For 21 crystals of three elements, the density of states near the Fermi level, volume per atom and density were calculated with r2SCAN using GPAW 26.7.0, and the results are given below. No calculation is required for the mean atomic mass, which is fixed by the formula.

| crystal | structure | DOS within 0.2 eV of the Fermi level (states/eV per atom) | mean atomic mass (u) | volume per atom (Å³) | density (g/cm³) |
|---|---|---|---|---|---|
| Hf2TlC | P6_3/mmc | 0.2 | 143.3 | 17.8 | 13.40 |
| Ta3InC | Pm-3m | 1.3 | 133.9 | 16.2 | 13.71 |
| GaHgTe2 | I4/mcm | 0.4 | 131.4 | 29.1 | 7.49 |
| NbW2Mo3 | Cmm2 | 0.5 | 124.7 | 16.1 | 12.86 |
| Cd3Te2Se | P-3m1 | 0.3 | 111.9 | 26.2 | 7.09 |
| ScHgGe | half-Heusler | 0.7 | 106.1 | 22.6 | 7.79 |
| Li2CdPb | P-6m2 | 0.4 | 83.4 | 22.1 | 6.26 |
| NiRuGe4 | R-3m | 0.4 | 75.0 | 16.0 | 7.79 |
| TaNbC2 | C2/m | 0.3 | 74.5 | 11.2 | 11.07 |
| ZrMoSi | P-62m | 1.0 | 71.8 | 16.8 | 7.08 |
| SrPd2Si2 | I4/mmm | 0.5 | 71.3 | 18.6 | 6.36 |
| NaHgF2 | R-3m | 0.2 | 65.4 | 16.0 | 6.79 |
| TiCo6Mo | P-6m2 | 0.8 | 62.2 | 11.2 | 9.22 |
| Ni4SiGe | P-6m2 | 0.6 | 55.9 | 11.1 | 8.36 |
| TiAl6W | P4/mmm | 0.3 | 49.2 | 15.2 | 5.39 |
| Ti2SiGe | Pmn2_1 | 0.3 | 49.1 | 15.3 | 5.31 |
| LiSnS3 | P4mm | 0.4 | 44.4 | 24.7 | 2.98 |
| Ti3MoSi4 | Pmmm | 0.6 | 44.0 | 14.4 | 5.07 |
| Ti4Si3Ge | Fmmm | 0.6 | 43.5 | 14.8 | 4.88 |
| ZrVC2 | C2/m | 0.4 | 41.5 | 11.0 | 6.27 |
| TiVB2 | Amm2 | 0.4 | 30.1 | 9.8 | 5.11 |

The volume per atom and the mean atomic mass largely increase together: the higher the mean atomic mass, the larger the volume per atom in most cases. One deviation is found for NiRuGe4 and LiSnS3. The mean atomic mass is 75.0 u for NiRuGe4 and 44.4 u for LiSnS3, while the volume per atom is 16.0 Å³ and 24.7 Å³, so the volume per atom of NiRuGe4 is smaller despite its higher mean atomic mass. Averaged over the 3 crystals that contain mercury, the volume per atom is 22.6 Å³. For the other crystals the average is 16.0 Å³. The largest volume per atom in the table is found for GaHgTe2 (29.1 Å³), the smallest for TiVB2 (9.8 Å³). A similar mean atomic mass does not imply a similar volume per atom, as seen for LiSnS3 (44.4 u, 24.7 Å³) and Ti3MoSi4 (44.0 u, 14.4 Å³).